Comparison of density of states near the Fermi level and work function across films that contain tantalum

The values of density of states near the Fermi level and work function shown here for 9 films that contain tantalum come from LDA calculations carried out in PySCF. Before these calculations, all structures had been relaxed using PBEsol.

```
crystal,crystal structure,film,DOS within 0.2 eV of the Fermi level (states/eV per atom),work function (eV)
Ta6Au(111),–,"13 Å, Au at the surface",1.15,5.00
Ta2SeC(010),Imm2,4.8 Å,0.66,4.88
TaSi2(0001),P6_222,10.9 Å,0.69,4.57
Ta2MoB6(11-20),–,"9 Å, Mo at the surface",0.45,5.72
TaB2(11-20),–,"9 Å, Ta at the surface",0.27,5.19
TaNb3(110),Fm-3m,6.9 Å,1.32,5.18
Ta3Si2Ge2Sn2(001),–,"13 Å, Sn at the surface",0.62,4.43
Ta3Si4Ge2(001),–,"13 Å, Si at the surface",0.59,4.64
TaWSi4(110),–,"9 Å, Ta at the surface",0.64,4.58
```

The density of states near the Fermi level is highest for TaNb3(110) and lowest for TaB2(11-20), at 1.32 states/eV per atom and 0.27 states/eV per atom respectively. Across these crystals, the density of states near the Fermi level and the work function do not appear to be related in any obvious way.